# C-axis product of resistivity and mean free path and elastic constant C13 of crystals that contain silver

The table below lists the c-axis product of resistivity and mean free path and elastic constant C13 of 10 crystals that contain silver, calculated with r2SCAN in the unnamed plane-wave code.

| crystal | c-axis product of resistivity and mean free path (×10⁻¹⁶ Ω m²) | C13 (GPa) |
|---|---|---|
| Ag2F (CdI2 type) | 100.710 | 85.05 |
| Al3CoAg (P3m1) | 28.052 | 67.62 |
| Cu2AgIr (I-4m2) | 27.458 | 161.15 |
| ZrAg (P4/nmm) | 16.581 | 94.95 |
| NiAgSn2 (P-3m1) | 16.535 | 64.06 |
| Cu2AgRu (P3m1) | 13.550 | 101.75 |
| InAg2Au (P-6m2) | 12.414 | 77.12 |
| TiAl2Ag (P4/mmm) | 10.053 | 89.53 |
| NiCu2Ag (I4/mmm) | 7.983 | 143.95 |
| TiAl2Ag (I-4m2) | 7.203 | 80.66 |

Among the entries, Ag2F has the largest c-axis product of resistivity and mean free path, at 100.710 ×10⁻¹⁶ Ω m², and TiAl2Ag (I-4m2) has the smallest c-axis product of resistivity and mean free path, at 7.203 ×10⁻¹⁶ Ω m². Comparing the columns for elastic constant C13 and c-axis product of resistivity and mean free path reveals no consistent trend.